Formation energy, mean nearest-neighbour distance and density of crystals that contain yttrium

The table lists formation energy, mean nearest-neighbour distance and density for 12 crystals that contain yttrium, all calculated with PBE in CP2K.

```
crystal    structure  formation energy (eV/atom)  mean nearest-neighbour distance (Å)  density (g/cm³)
YTaO4           C2/m                     −3.2554                                1.972             6.02
YTaO4           Cmmm                     −3.1795                                2.026             6.91
Y3GaO6            R3                     −3.0396                                2.119             5.34
YV2InO8          I-4                     −2.4758                                1.840             5.07
Y4P2O3         P-6m2                     −2.4429                                2.429             4.67
YNbPb2O6       Fm-3m                     −2.2065                                2.215             7.67
LiYSeO          P3m1                     −2.1717                                2.189             4.11
YAuO2           P3m1                     −1.6426                                2.325             7.87
YSc2InN4        P2/m                     −1.3198                                2.300             5.68
LaYPt4Ge4       P4mm                     −0.8885                                2.667            11.04
YAlNi          P-62m                     −0.6089                                2.697             5.28
Y2Zr3Al3        Amm2                     −0.1231                                2.948             4.90
```

On the whole, crystals with a higher formation energy also have a larger mean nearest-neighbour distance, though not without exception. Against the trend, YV2InO8 has a mean nearest-neighbour distance of 1.840 Å, smaller than the 2.026 Å of YTaO4 (Cmmm), even though its formation energy of −2.4758 eV/atom is higher than the −3.1795 eV/atom of YTaO4 (Cmmm). LiYSeO and Y4P2O3 also go against the trend. LiYSeO has the higher formation energy (−2.1717 eV/atom against −2.4429 eV/atom), yet its mean nearest-neighbour distance is smaller (2.189 Å against 2.429 Å). Y2Zr3Al3 has the highest formation energy, at −0.1231 eV/atom. YTaO4 (C2/m) has the lowest, at −3.2554 eV/atom. For YV2InO8 and Y4P2O3 the formation energy is almost equal (−2.4758 eV/atom, −2.4429 eV/atom), while the mean nearest-neighbour distance is 1.840 Å for the first and 2.429 Å for the second. For the 8 entries that contain oxygen, the mean formation energy comes to −2.5518 eV/atom, against −0.7351 eV/atom for the others.

Whether every crystal here can be made is not something these calculations show. Some are purely on paper.